Crystals that contain lithium: formation energy and band gap

Collected below are 12 crystals that contain lithium and their formation energy and band gap, each value the result of a revPBE calculation in SIESTA 5.4.2.

| crystal | formation energy (eV/atom) | band gap (eV) |
|---|---|---|
| LiAl (P4/mmm) | -0.0839 | 0.00 |
| LiAg3 (P6_3/mmc) | -0.1373 | 0.00 |
| LiY2MgNi (Cmmm) | -0.1841 | 0.00 |
| Li2AlAgN2 (Pmn2_1) | -0.3909 | 0.27 |
| Li2AlAuN2 (Pmn2_1) | -0.4042 | 0.00 |
| Li2AlCuN2 (Pmn2_1) | -0.4320 | 0.00 |
| Li2NbSbO6 (R3) | -1.9195 | 2.20 |
| Li2NbVO6 (R3) | -2.3694 | 2.58 |
| Li2HfWO6 (P4/m) | -2.4825 | 2.11 |
| LiNbO3 (R-3) | -2.5030 | 3.87 |
| NaLiTaNbO6 (R3) | -2.5410 | 3.13 |
| LiTaO3 (R-3c) | -2.6353 | 3.09 |

Along Li2AlCuN2 0.00 eV, Li2AlAgN2 0.27 eV, Li2AlAuN2 0.00 eV, with a single element moving down its group, the band gap shifts back and forth rather than in one direction. Where the band gap is larger, the formation energy is mostly lower. Li2AlAgN2 and Li2AlCuN2 go against this tendency. Li2AlAgN2 has the larger band gap (0.27 eV against 0.00 eV), yet its formation energy is higher than that of Li2AlCuN2: -0.3909 eV/atom compared with -0.4320 eV/atom.